### Table of change in volume per atom and distance to the site's neighbours for point defects in crystals that contain lithium

14 point defects in crystals that contain lithium were calculated with PBEsol in GPAW. The table gives their change in volume per atom and distance to the site's neighbours.

| crystal | crystal structure | defect | change in volume (%) | mean distance to neighbours (Å) |
|---|---|---|---|---|
| Li2Te | antifluorite | 25% As | -5.20 | 2.64 |
| LiCu3I4 | P-43m | Se-doped, cell of 32 atoms | -1.76 | 2.34 |
| Li3In | Fm-3m | Ag-doped, cell of 32 atoms | -1.40 | 2.79 |
| LiAl | Fd-3m | 3.12% Zn | -0.69 | 2.66 |
| LiBeCuIr | F-43m | 12.5% Ni | -0.58 | 2.38 |
| Li5Tl2 | R-3m | Cd-doped, cell of 28 atoms | -0.36 | 3.06 |
| LiCd | Fd-3m | 6.25% Hg | -0.29 | 2.85 |
| LiBi | P4/mmm | 6.25% Zn | 0.00 | 3.19 |
| Li3AlH6 | R-3 | Si-doped, cell of 40 atoms | 0.29 | 1.66 |
| Li3Au | Fm-3m | Mg-doped, cell of 32 atoms | 0.40 | 2.78 |
| LiGa2Ir | I4/mmm | 25% Pd, +1.5% biaxial strain in the (001) plane | 0.67 | 2.81 |
| SrLi3GaTe4 | P-43m | Ti-doped, cell of 36 atoms | 0.96 | 2.65 |
| Li2GaAu | F-43m | 12.5% Pb | 2.81 | 2.83 |
| LiTiS2 | P-3m1 | 25% As | 3.63 | 2.61 |

Distance to the site's neighbours and change in volume per atom look unrelated across these entries. A pair close in distance to the site's neighbours is Li2Te with 25% As and LiTiS2 with 25% As (2.64 Å, 2.61 Å). Their changes in volume per atom are -5.20 % and 3.63 %. LiBi with 6.25% Zn has the largest distance to the site's neighbours in the table, 3.19 Å, and Si-doped Li3AlH6 the smallest, 1.66 Å.